# Calculated volume per atom and density of crystals of space group P-3m1 that contain selenium

The table lists the volume per atom and density of 6 crystals of space group P-3m1 that contain selenium, calculated with PBE+D3(BJ) in GPAW.

```
crystal   volume per atom (Å³)  density (g/cm³)
Ga4SeS3                 22.459              4.2
Sn3Se2S4                23.416              5.1
TiTeSe                  23.515              6.0
Ga4TeSe3                25.950              5.1
ZrTeSe                  26.257              6.3
HfTeSe                  26.452              8.1
```

Where the volume per atom is larger, the density is usually higher too. Ga4TeSe3 has a larger volume per atom than TiTeSe (25.950 Å³ against 23.515 Å³). Its density is nevertheless lower: 5.1 g/cm³ against 6.0 g/cm³. For reference: density is mean atomic mass over volume per atom. Units u and Å³ give g/cm³ after multiplication by 1.6605. Range of the density: from 4.2 g/cm³ for Ga4SeS3 to 8.1 g/cm³ for HfTeSe. Down the group, in the series TiTeSe 6.0 g/cm³, ZrTeSe 6.3 g/cm³, HfTeSe 8.1 g/cm³, the density increases step by step.